# Table of work function, mean nearest-neighbour distance and density of states near the Fermi level for films that contain molybdenum

The table below lists work function, mean nearest-neighbour distance and density of states near the Fermi level for 20 films that contain molybdenum, calculated with PBE in the unnamed plane-wave code.

```
crystal          crystal structure                     film  work function (eV)  mean nearest-neighbour distance (Å)  DOS within 0.2 eV of the Fermi level (states/eV per atom)
WMoN(110)                     Imma                    7.5 Å                4.31                                2.032                                                        0.6
NbMo2CN2(11-20)               P3m1                    7.3 Å                4.28                                2.099                                                        0.5
HfTiMo2C4(010)                C2/m                    4.7 Å                4.03                                2.079                                                        0.4
WMoC(100)                    I-4m2                    6.5 Å                4.36                                2.079                                                        0.6
Ru3Mo(0001)               P6_3/mmc                   10.7 Å                4.63                                2.606                                                        1.0
VNi4Mo(110)                   C2/m                    7.4 Å                4.58                                2.454                                                        1.1
NbMo(010)                     Cmmm                    6.9 Å                4.64                                2.738                                                        1.1
NbW2MoSi8(100)                   –   9 Å, Nb at the surface                4.02                                2.561                                                        0.5
Ta4Mo2SiC5(100)                  –  10 Å, Mo at the surface                4.33                                2.142                                                        0.4
NbMo5(100)                       –   8 Å, Mo at the surface                3.95                                2.588                                                        0.9
NbW2Mo(001)                      –   9 Å, Nb at the surface                4.62                                2.690                                                        0.7
Co3Mo(10-10)              P6_3/mmc                    8.8 Å                4.59                                2.456                                                        0.9
NbW2Mo4(001)                     –  10 Å, Nb at the surface                3.42                                2.664                                                        0.9
Ti2Mo2CN(100)                I-4m2                    8.5 Å                3.87                                2.024                                                        0.8
Co6MoSi6(10-11)             P6/mmm                   11.0 Å                4.95                                2.327                                                        0.8
TiMo2Si6(001)                 C222                    6.5 Å                4.23                                2.521                                                        0.6
NiMoP2(10-10)             P6_3/mmc                   14.5 Å                4.90                                2.324                                                        0.5
IrMoO5(010)                   Amm2                    9.8 Å                5.23                                1.881                                                        0.3
Ni6MoSi6(10-11)             P6/mmm                    3.7 Å                4.71                                2.249                                                        0.6
TiMo(010)                     Cmmm                    7.0 Å                4.66                                2.679                                                        1.3
```

- The largest work function in the table belongs to IrMoO5(010) (5.23 eV), the smallest to NbW2Mo4(001) (3.42 eV).
- In this table I see no clear relation between work function and density of states near the Fermi level.
- Although NbW2Mo(001) and TiMo(010) share nearly the same work function (4.62 eV, 4.66 eV), they differ clearly in density of states near the Fermi level (0.7 states/eV per atom, 1.3 states/eV per atom).
- The 6 crystals that contain niobium have a mean work function of 4.16 eV, the others one of 4.53 eV.